**Computed transverse speed of sound, bulk modulus and formation energy of crystals that contain lithium**

Here are the calculated transverse speed of sound, bulk modulus and formation energy for 9 crystals that contain lithium, obtained with MACE-MPA-0 in MACE 0.3.16. For completeness: the mean atomic mass is derived from the formula alone.

| crystal | structure | transverse speed of sound (km/s) | bulk modulus (GPa) | mean atomic mass (u) | formation energy (eV/atom) |
|---|---|---|---|---|---|
| LiCd3 | Cu3Au type | 1.5 | 36 | 86 | −0.1706 |
| Li2PbO2 | C2/c | 1.5 | 41 | 51 | −1.5344 |
| Na2LiGa3Se3S3 | P31m | 2.0 | 41 | 50 | −0.7729 |
| BaLi2GeSe4 | I-42m | 2.0 | 32 | 67 | −1.1529 |
| LiMgOs2O6 | R32 | 2.6 | 170 | 51 | −1.5340 |
| LiSnNO | Pca2_1 | 2.8 | 63 | 39 | −0.9837 |
| LiMg2Zn | Heusler | 2.9 | 34 | 30 | −0.1221 |
| CsLiTa2O6 | Fm-3m | 3.8 | 178 | 60 | −2.6012 |
| Li2AlGaO4 | C222_1 | 3.9 | 89 | 22 | −2.5111 |

- On the whole, the bulk modulus is lower where the formation energy is higher.
- LiCd3 and BaLi2GeSe4 go against this. The formation energy of LiCd3 is higher (−0.1706 eV/atom against −1.1529 eV/atom), but its bulk modulus is higher (36 GPa against 32 GPa).
- With formation energies of −1.5344 eV/atom and −1.5340 eV/atom, Li2PbO2 and LiMgOs2O6 are close in formation energy, yet their bulk moduli of 41 GPa and 170 GPa are not.